For 14 crystals that contain tellurium, the table gives Young's modulus and transverse speed of sound as calculated with PET-OMat-S in UPET 0.3.1.

| crystal | structure | Young's modulus (GPa) | transverse speed of sound (km/s) |
|---|---|---|---|
| LiInTe2 | R3m | 10 | 0.86 |
| Hg2TeSe | P3m1 | 35 | 1.33 |
| Hg5TeSe2S2 | C222 | 40 | 1.41 |
| Mn3CdTe4 | P-43m | 33 | 1.58 |
| ZnInAgTe3 | Cm | 38 | 1.61 |
| NiCuTe2 | R-3m | 68 | 1.77 |
| Zn4Hg2Te4SeS | C2 | 50 | 1.78 |
| GeSnTeS | R3m | 43 | 1.79 |
| Al2GaTe2S2 | Pm | 35 | 1.88 |
| Hf4TeSe2S5 | Cm | 64 | 2.00 |
| Sn4TeS3 | Pm-3m | 59 | 2.04 |
| MgZn4Te2Se3 | R3m | 54 | 2.06 |
| Sc4Te3 | R-3m | 69 | 2.27 |
| Ge6Te3Se2S | C2/m | 79 | 2.36 |

With 79 GPa, Ge6Te3Se2S has the highest Young's modulus in the table, while LiInTe2 has the lowest, 10 GPa. In most cases, the Young's modulus is higher where the transverse speed of sound is higher. Compare Al2GaTe2S2 with NiCuTe2: Al2GaTe2S2 has the higher transverse speed of sound, 1.88 km/s against 1.77 km/s, and still its Young's modulus (35 GPa) is lower than that of NiCuTe2 (68 GPa).